Calculated minimum optical phonon frequency and mean nearest-neighbour distance for crystals of two elements

The minimum optical phonon frequency and mean nearest-neighbour distance shown here for 9 crystals of two elements were obtained by calculation, with SevenNet-0 as the method and SevenNet as the program. The mean atomic mass is not a calculated result. It follows directly from the formula.

```json
[
  {"crystal": "WS3", "structure": "ReO3 type", "min. optical phonon at Γ (cm⁻¹)": -140, "mean nearest-neighbour distance (Å)": 2.3302, "mean atomic mass (u)": 70},
  {"crystal": "LaY", "structure": "P3m1", "min. optical phonon at Γ (cm⁻¹)": 26, "mean nearest-neighbour distance (Å)": 3.6175, "mean atomic mass (u)": 114},
  {"crystal": "Na3Bi", "structure": "P6_3/mmc", "min. optical phonon at Γ (cm⁻¹)": 28, "mean nearest-neighbour distance (Å)": 3.2037, "mean atomic mass (u)": 69},
  {"crystal": "Cd2Pd", "structure": "I4/mcm", "min. optical phonon at Γ (cm⁻¹)": 52, "mean nearest-neighbour distance (Å)": 2.8116, "mean atomic mass (u)": 110},
  {"crystal": "Ta2Co", "structure": "antifluorite", "min. optical phonon at Γ (cm⁻¹)": 96, "mean nearest-neighbour distance (Å)": 2.5571, "mean atomic mass (u)": 140},
  {"crystal": "Al2Ru", "structure": "CdI2 type", "min. optical phonon at Γ (cm⁻¹)": 127, "mean nearest-neighbour distance (Å)": 2.6052, "mean atomic mass (u)": 52},
  {"crystal": "Al2Fe5", "structure": "R-3m", "min. optical phonon at Γ (cm⁻¹)": 134, "mean nearest-neighbour distance (Å)": 2.4531, "mean atomic mass (u)": 48},
  {"crystal": "GeO2", "structure": "rutile", "min. optical phonon at Γ (cm⁻¹)": 159, "mean nearest-neighbour distance (Å)": 1.9002, "mean atomic mass (u)": 35},
  {"crystal": "Li3In", "structure": "Cu3Au type", "min. optical phonon at Γ (cm⁻¹)": 189, "mean nearest-neighbour distance (Å)": 2.9746, "mean atomic mass (u)": 34}
]
```

Of all the crystals listed, Li3In has the highest minimum optical phonon frequency (189 cm⁻¹) and WS3 the lowest (-140 cm⁻¹). The minimum optical phonon frequency and the mean atomic mass tend to run against each other. Where the minimum optical phonon frequency is higher, the mean atomic mass is mostly lower. One exception is Ta2Co compared with WS3. Although the minimum optical phonon frequency of Ta2Co is higher, at 96 cm⁻¹ against -140 cm⁻¹, its mean atomic mass of 140 u is higher than the 70 u of WS3. Any negative frequency listed below represents an imaginary one. So wherever such a value appears, the structure is not stable in the form considered.